Listed here are 18 crystals of space group P4/mmm that contain oxygen together with their degree of spin polarisation near the Fermi level, density and mean nearest-neighbour distance. The values come from PBEsol calculations run in VASP. Unlike the other columns, the mean atomic mass is taken from the formula, not calculated.

| crystal | degree of spin polarisation (%) | density (g/cm³) | mean nearest-neighbour distance (Å) | mean atomic mass (u) |
|---|---|---|---|---|
| NdBi2BrO4 | 97.56 | 8.406 | 2.42 | 88 |
| ScRuBi2O6 | 25.50 | 8.715 | 2.12 | 66 |
| La2NiBiO6 | 8.17 | 7.792 | 2.12 | 64 |
| TiMnPb2O6 | 93.66 | 8.773 | 2.07 | 61 |
| Sm2NiSnO6 | 93.78 | 7.968 | 2.06 | 57 |
| Sr2HfCrO6 | 99.98 | 6.698 | 2.09 | 50 |
| Nd2FeNiO6 | 65.52 | 7.790 | 2.02 | 50 |
| Nd2CrFeO6 | 78.40 | 7.564 | 2.04 | 49 |
| Ca2IrSnO6 | 1.89 | 6.494 | 2.13 | 49 |
| ScFe2BiO6 | 72.75 | 7.367 | 2.02 | 46 |
| La2CoSiO6 | 71.81 | 7.134 | 1.97 | 46 |
| Sr2FeRuO6 | 22.28 | 6.146 | 2.08 | 43 |
| Sr2ZrCrO6 | 99.99 | 5.447 | 2.10 | 41 |
| TiAl2BiO6 | 99.82 | 6.799 | 1.97 | 41 |
| Li2HfVO4 | 45.67 | 6.980 | 2.03 | 38 |
| Sr2TiCrO6 | 96.14 | 5.418 | 2.07 | 37 |
| ScV2AgO6 | 51.53 | 5.618 | 2.01 | 35 |
| Ca2MgNiO6 | 68.65 | 3.937 | 2.01 | 26 |

In this table, the mean nearest-neighbour distance and the degree of spin polarisation near the Fermi level show no clear relation to each other. At 99.99 %, the degree of spin polarisation near the Fermi level of Sr2ZrCrO6 is the highest in the set. At the other end is Ca2IrSnO6, with 1.89 %. The mean degree of spin polarisation near the Fermi level is 96.54 % among the 3 crystals that contain titanium and 60.23 % among those that do not.